We calculate the Fermi velocity and maximum atomic spin moment of 7 crystals that contain aluminium. We use PBE and run the calculations in GPAW. The table below shows the results.

| crystal | structure | mean Fermi velocity (×10⁵ m/s) | max. spin moment of an atom (μB) |
|---|---|---|---|
| AlCoNiRu | F-43m | 1.9 | 1.13 |
| AlCoCuRh | F-43m | 2.4 | 1.00 |
| AlCo2Mo | Heusler | 2.5 | 1.19 |
| AlCoAg | R3m | 3.3 | 1.25 |
| AlCo2Ru | Heusler | 3.6 | 1.52 |
| MnAlNiAg | P4mm | 3.9 | 2.96 |
| MnAl2Cu | P4/mmm | 4.5 | 2.16 |

As a rule, a larger maximum atomic spin moment comes with a higher Fermi velocity. The rule is a tendency, not a law. An exception is AlCoNiRu against AlCoCuRh. Its maximum atomic spin moment is larger (1.13 μB against 1.00 μB), yet its Fermi velocity is lower (1.9 ×10⁵ m/s against 2.4 ×10⁵ m/s). AlCoNiRu shows the lowest Fermi velocity, 1.9 ×10⁵ m/s. MnAl2Cu shows the highest, 4.5 ×10⁵ m/s.